We consider here 6 crystals with the antifluorite structure, whose formation energy and lattice parameter a were computed with revTPSS in VASP 6.6.1 and are listed in the table that follows. The mean atomic mass requires no calculation, being determined by the composition.

\begin{tabular}{lrrr}
\hline
crystal & mean atomic mass (u) & formation energy (eV/atom) & a (Å) \\
\hline
Al2Au & 84 & -0.3432 & 6.005 \\
Ga2Au & 112 & -0.1895 & 6.082 \\
Mg2Ge & 40 & -0.3004 & 6.307 \\
Cd2Ge & 99 & 0.1285 & 6.428 \\
In2Au & 142 & -0.1795 & 6.539 \\
Ca2Ge & 51 & -0.6272 & 7.105 \\
\hline
\end{tabular}

No crystal in the table exceeds Ca2Ge in lattice parameter a (7.105 Å), and none falls below Al2Au (6.005 Å). No evident connection between the lattice parameter a and the formation energy emerges from these values. Down the group, the lattice parameter a increases steadily: Al2Au 6.005 Å, Ga2Au 6.082 Å, In2Au 6.539 Å. A mean lattice parameter a of 6.613 Å is found for the 3 crystals that contain germanium, and one of 6.209 Å for the remaining crystals.